### Calculated minimum direct gap, elastic constant C33 and elastic constant C44 for crystals of space group P3m1 that contain phosphorus

The table below lists the minimum direct gap, elastic constant C33 and elastic constant C44 of 7 crystals of space group P3m1 that contain phosphorus, which I calculated with LDA in SIESTA 5.4.2.

\begin{tabular}{lrrr}
\hline
crystal & minimum direct gap (eV) & C33 (GPa) & C44 (GPa) \\
\hline
MgZnPI & 0.91 & 45.9 & 4 \\
Mg2ZnAsP & 1.08 & 117.8 & 35 \\
Mg2PI & 1.19 & 37.0 & 3 \\
AlInP2 & 1.65 & 159.3 & 31 \\
NaLi5P2 & 1.82 & 77.9 & 24 \\
AlSiPS & 1.82 & 30.0 & 8 \\
Be2PI & 2.96 & 61.0 & 11 \\
\hline
\end{tabular}

There was no clear trend between the minimum direct gap and the elastic constant C44 in this set. The 3 crystals that contain magnesium had a mean minimum direct gap of 1.06 eV, against 2.06 eV for the rest.